**Crystals that contain copper: entropy at 298 K, elastic constant C33, elastic constant C13 and linear thermal expansion coefficient at 300 K**

Calculated values, PET-OMAD-S in UPET 0.3.1: entropy at 298 K, elastic constant C33, elastic constant C13 and linear thermal expansion coefficient at 300 K for 13 crystals that contain copper, one row per crystal.

```
crystal           entropy at 298 K (J/(K·mol of atoms))  C33 (GPa)  C13 (GPa)  linear thermal expansion at 300 K (×10⁻⁶/K)
AlCuIr2 (P4/mmm)                                     32     312.58     192.35                                         9.68
CuAu (P4/mmm)                                        41     167.20     140.92                                        16.95
CuRu (WC type)                                       33     355.90     134.03                                         8.87
CuPt (WC type)                                       37     327.74     120.47                                        12.95
TiCu (P4/nmm)                                        30     196.37      97.95                                        11.12
Cu2As (P4/nmm)                                       39     204.26      94.83                                        18.20
YCu5 (P6/mmm)                                        36     194.14      80.53                                        12.45
CuGeP2 (I-42d)                                       28     110.99      79.83                                         4.58
CuBTe2 (I-42d)                                       31     105.04      60.59                                         7.30
AlCuTe2 (I-42d)                                      38      73.76      47.94                                         6.84
InCuTe2 (I-42d)                                      44      63.31      41.40                                         7.56
CuI (wurtzite)                                       45      83.31      34.18                                        13.23
KCu2Se2 (I4/mmm)                                     41      44.42      28.29                                        28.14
```

CuRu has the highest elastic constant C33 in the table (355.90 GPa), and KCu2Se2 has the lowest elastic constant C33 (44.42 GPa). On the whole the elastic constant C33 goes up with the elastic constant C13, with some exceptions. Compare CuAu and Cu2As. The elastic constant C13 of CuAu is higher (140.92 GPa against 94.83 GPa), and still its elastic constant C33 is lower (167.20 GPa against 204.26 GPa). Mean elastic constant C33: 80.70 GPa over the 3 crystals that contain tellurium, 199.69 GPa over all others.